# Crystals of space group Fm-3m that contain sulfur: lattice parameter a, formation energy and density

Below are calculated values of the lattice parameter a, formation energy and density for 10 crystals of space group Fm-3m that contain sulfur. The method throughout was PBE, run in GPAW. The mean atomic mass is not a calculated result. It follows directly from the formula.

```
crystal    mean atomic mass (u)   a (Å)  formation energy (eV/atom)  density (g/cm³)
Ba3WS6                       79  10.572                       -1.24             4.43
K2TaNbS6                     54   9.735                       -0.99             3.92
Cs2TaNbS6                    73   9.870                       -0.97             5.06
Cs2TaVS6                     69   9.726                       -0.81             4.98
ScTaPb2S6                    83   9.809                       -0.80             5.86
Ba2ZnSO6                     47   7.923                       -1.66             6.25
Mg2ScTaS6                    47   9.714                       -0.72             3.38
ScTaGe2S6                    56   9.712                       -0.37             4.09
La2TiGaS6                    59   9.503                       -1.31             4.55
Cs2TaBiS6                    85  10.475                       -0.65             4.90
```

Lattice parameter a runs from 7.923 Å for Ba2ZnSO6 up to 10.572 Å for Ba3WS6. Where the lattice parameter a is larger, the mean atomic mass is mostly higher as well, though not in every case. Compare K2TaNbS6 and La2TiGaS6. Although K2TaNbS6 has the larger lattice parameter a (9.735 Å, with 9.503 Å for La2TiGaS6), its mean atomic mass is lower, at 54 u against 59 u. Nearly matching lattice parameter a values, 9.809 Å for ScTaPb2S6 and 9.714 Å for Mg2ScTaS6, sit alongside a clear difference in mean atomic mass, 83 u against 47 u.